## Computed band gap and formation energy for a set of crystals that contain sulfur

GPAW calculations at the PBE level supplied the band gap and formation energy of the 11 crystals that contain sulfur collected here. The mean atomic mass column is read off the formula, not computed in the runs. Measured band gaps are usually larger than those calculated with PBE.

```
crystal    structure  band gap (eV)  mean atomic mass (u)  formation energy (eV/atom)
GeBi2Te3S       Imm2           0.00                 129.3                     -0.0654
Sn3Te2S       I4/mmm           0.00                 107.2                     -0.2744
Nb2AlCoS2         Pm           0.00                  56.0                     -0.6512
AlAuTeS          R3m           0.00                  95.9                     -0.3530
PdSbS          P2_13           0.00                  86.7                     -0.3954
ZnPb2SeS2       P3m1           0.72                 103.8                     -0.4786
Zn4Te2SeS         Cm           0.93                  78.5                     -0.5855
Mg4Te2SeS       Imm2           0.96                  57.9                     -1.0090
ScAgS2           R3m           1.24                  54.2                     -1.2443
Sc2CS           P3m1           1.29                  33.5                     -0.9258
Mg3CdTe3S       Pmm2           1.44                  75.0                     -0.8817
```

A higher formation energy generally goes with a higher mean atomic mass here, although individual crystals may not follow it. One pair that goes against it is Nb2AlCoS2 and Mg4Te2SeS. Although Nb2AlCoS2 has the higher formation energy, -0.6512 eV/atom compared with -1.0090 eV/atom, its mean atomic mass of 56.0 u is lower than the 57.9 u of Mg4Te2SeS. Of all the crystals listed, GeBi2Te3S has the highest formation energy (-0.0654 eV/atom) and ScAgS2 the lowest formation energy (-1.2443 eV/atom).